## Films with (100) faces: band gap, ionisation energy and electron affinity

This table covers 15 films with (100) faces. Its columns hold the band gap, ionisation energy and electron affinity, which we obtain from PBEsol calculations in VASP 6.6.1. The structures come from an earlier relaxation with PBE.

| crystal | crystal structure | film | band gap (eV) | ionisation energy (eV) | electron affinity (eV) |
|---|---|---|---|---|---|
| TiO2(100) | I4_1/amd | 7.6 Å | 2.323 | 7.24 | 4.9 |
| Ta2O5(100) | Cmmm | 7.7 Å | 2.492 | 6.50 | 4.0 |
| Al2O3(100) | C2/m | 17.4 Å | 4.115 | 6.88 | 2.8 |
| Al3B2P5(100) | Imm2 | 7.2 Å | 0.906 | 5.51 | 4.6 |
| Na3HF2(100) | C2/m | 5.0 Å | 3.216 | 4.26 | 1.0 |
| Al3AsN2(100) | Imm2 | 6.6 Å | 1.754 | 5.36 | 3.6 |
| ZnSO4(100) | I-4 | 5.0 Å | 4.238 | 8.25 | 4.0 |
| ZrO2(100) | P4_2/nmc | 7.2 Å | 3.493 | 6.08 | 2.6 |
| SiGeO4(100) | Cmmm | 9.2 Å | 2.184 | 7.83 | 5.6 |
| Cd3TeSeS(100) | Imm2 | 8.9 Å | 1.106 | 5.47 | 4.4 |
| LiBeAs(100) | P4/nmm | 11.3 Å | 1.180 | 4.23 | 3.0 |
| B2Te5(100) | I4/m | 12.0 Å | 0.591 | 5.10 | 4.5 |
| TiBrCl(100) | P4/nmm | 6.9 Å | 0.414 | 4.01 | 3.6 |
| Al2Ga3P5(100) | I-4m2 | 7.8 Å | 1.243 | 5.52 | 4.3 |
| RbCuTe(100) | P4/nmm | 9.4 Å | 0.641 | 2.92 | 2.3 |

Where the band gap is larger, the ionisation energy tends to be higher too. The tendency fails for Na3HF2(100) against Al2Ga3P5(100): the band gap of Na3HF2(100) is larger (3.216 eV versus 1.243 eV), and still its ionisation energy is lower (4.26 eV versus 5.52 eV).